VASP 6.6.1 was used to compute the volume per atom and formation energy of 7 crystals that contain nitrogen with rMS-RPBEl. The table collects the results.

| crystal | structure | volume per atom (Å³) | formation energy (eV/atom) |
|---|---|---|---|
| AlBN2 | P3m1 | 8.372 | -0.82 |
| WMo3N4 | P-6m2 | 10.156 | -0.07 |
| TaWMo2N4 | Amm2 | 10.327 | -0.29 |
| Ta3WN4 | P-6m2 | 10.639 | -0.71 |
| Sc2TiN3 | P-3m1 | 10.874 | -1.75 |
| Sc2HfN3 | P-3m1 | 11.598 | -1.81 |
| Sc2ZrN3 | P-3m1 | 11.804 | -1.79 |

- As a rule, the formation energy goes down as the volume per atom goes up. It is a tendency, not a law.
- The tendency does not hold for TaWMo2N4 and AlBN2. With 10.327 Å³ against 8.372 Å³, TaWMo2N4 has the larger volume per atom, but with -0.29 eV/atom against -0.82 eV/atom, its formation energy is higher.
- The formation energy drops steadily in the series Sc2TiN3 -1.75 eV/atom, Sc2ZrN3 -1.79 eV/atom, Sc2HfN3 -1.81 eV/atom. Each step replaces one element with the next one down the same group.